For 10 crystals of space group R-3m that contain oxygen, the band gaps below were calculated with LDA using Quantum ESPRESSO 7.5. Before these calculations, each structure was relaxed with PBEsol. Unlike the other columns, the mean atomic mass comes from the formula alone.

```
crystal     band gap (eV)  mean atomic mass (u)
YOF                  4.91                    41
KLiI2O8              2.01                    36
GaCuO2               0.97                    41
LiCrO2               0.53                    23
InCuO2               0.37                    53
NbInO2               0.00                    60
TaInO2               0.00                    82
Li4NiRu3O8           0.00                    32
LiTiO2               0.00                    22
LiWO2                0.00                    56
```

Across these crystals, band gap and mean atomic mass vary without a clear connection.